The table collects HSE06 results from VASP for the band gap, ionisation energy and electron affinity of 7 films that contain sulfur. The structures come from a prior relaxation with PBEsol.

\begin{tabular}{lrrrrr}
\hline
crystal & crystal structure & film & band gap (eV) & ionisation energy (eV) & electron affinity (eV) \\
\hline
Zn3Se2S(10-10) & – & 10 Å, S at the surface & 3.062 & 6.48 & 3.42 \\
Cd2TeS(11-20) & P3m1 & 4.3 Å & 3.208 & 6.31 & 3.11 \\
MgS2(11-20) & R-3m & 7.9 Å & 2.285 & 5.90 & 3.61 \\
MgHg2Te2S(100) & Imm2 & 8.9 Å & 1.378 & 5.77 & 4.39 \\
GeSnTeS(11-20) & R3m & 4.2 Å & 1.590 & 5.22 & 3.63 \\
SnS(010) & Pnma & 6.0 Å & 1.081 & 5.19 & 4.11 \\
Pb2SeS(110) & P4mm & 15.3 Å & 1.143 & 4.63 & 3.48 \\
\hline
\end{tabular}

Cd2TeS(11-20) has the largest band gap in the table (3.208 eV), and SnS(010) has the smallest band gap (1.081 eV). Crystals with a higher ionisation energy tend to have a larger band gap as well, although the trend is not strict. The tendency does not hold for Zn3Se2S(10-10) and Cd2TeS(11-20). With an ionisation energy of 6.48 eV, Zn3Se2S(10-10) exceeds Cd2TeS(11-20) (6.31 eV) in this respect, but its band gap of 3.062 eV is smaller than that of Cd2TeS(11-20), which is 3.208 eV.